Electron affinity, ionisation energy and minimum direct gap of films that contain oxygen

Using VASP with HSE06, we computed the electron affinity, ionisation energy and minimum direct gap of 9 films that contain oxygen. The table gives the values.

| crystal | crystal structure | film | electron affinity (eV) | ionisation energy (eV) | minimum direct gap (eV) |
|---|---|---|---|---|---|
| SnO2(101) | rutile | 13.3 Å | 5.98 | 8.29 | 2.32 |
| MgNiO3(0001) | R-3 | 4.5 Å | 2.40 | 5.66 | 3.26 |
| Li2O(010) | Pnma | 4.6 Å | 1.07 | 4.74 | 3.69 |
| Ga2O3(100) | Pbcn | 7.4 Å | 3.29 | 7.49 | 4.23 |
| Mg2V2O7(110) | C2/m | 15.1 Å | 4.15 | 8.56 | 4.50 |
| La2MgHfO6(11-20) | R-3 | 11.4 Å | 1.54 | 6.71 | 5.24 |
| HfO2(100) | P2_1/c | 5.0 Å | 3.22 | 8.41 | 5.24 |
| CaAl2O4(010) | P2_1/m | 9.4 Å | 1.02 | 6.36 | 5.35 |
| SrTa2O6(11-20) | P-31m | 10.6 Å | 2.86 | 8.69 | 5.86 |

On the whole, the ionisation energy tended to be higher where the electron affinity was larger. SnO2(101) and SrTa2O6(11-20) went against the tendency. The electron affinity was larger for SnO2(101) (5.98 eV) than for SrTa2O6(11-20) (2.86 eV), while the ionisation energy of SnO2(101) (8.29 eV) was lower than that of SrTa2O6(11-20) (8.69 eV). SrTa2O6(11-20) came out with the highest ionisation energy, 8.69 eV, while Li2O(010) had the lowest ionisation energy, 4.74 eV.